# Crystals that contain zinc compared by density and mean nearest-neighbour distance

We calculated the density and mean nearest-neighbour distance of 15 crystals that contain zinc with SevenNet-l3i5, running the calculations in SevenNet. The table gathers the results. The mean atomic mass is listed for convenience. It is taken from the formula, not from the calculations.

```
crystal,structure,density (g/cm³),mean atomic mass (u),mean nearest-neighbour distance (Å)
Zn2SO4,P2/c,3.53,32.40,1.6785
MgZnCdS3,Cmc2_1,3.57,49.71,2.4306
Mg4ZnO5,I4/mmm,4.13,24.26,2.1261
NbZn2AsO7,C2/m,4.64,37.33,1.8346
ZnSiSbAs,R3m,4.79,72.54,2.5258
ZnSe,wurtzite,5.05,72.18,2.4865
MgZn2,cubic Laves,5.09,51.69,2.7653
ZnCr2Se4,spinel,5.41,69.32,2.5044
Zn5CuO6,P3m1,5.47,40.54,1.9925
YZn,CsCl type,5.57,77.14,3.1032
Zn5HgSe6,Pm,5.59,83.44,2.5013
MgZnTe2,P-31m,5.60,86.22,2.9386
MgZn3O4,R-3m,5.87,35.56,2.1513
MgZnHg2Se4,Pmm2,5.97,100.84,2.6063
ZnSe,NiAs type,6.18,72.18,2.6865
```

There is a tendency here, though not a strict law. A larger mean nearest-neighbour distance generally goes with a higher mean atomic mass. MgZn2 and Zn5HgSe6 run against this tendency. MgZn2 has the larger mean nearest-neighbour distance of the two (2.7653 Å and 2.5013 Å), while its mean atomic mass is lower (51.69 u and 83.44 u). Judging by mean nearest-neighbour distance alone, you might expect the trend to hold for YZn and MgZnHg2Se4, since YZn has the larger mean nearest-neighbour distance (3.1032 Å against 2.6063 Å). It does not hold here either: the mean atomic mass of YZn, 77.14 u, is lower than the 100.84 u found for MgZnHg2Se4.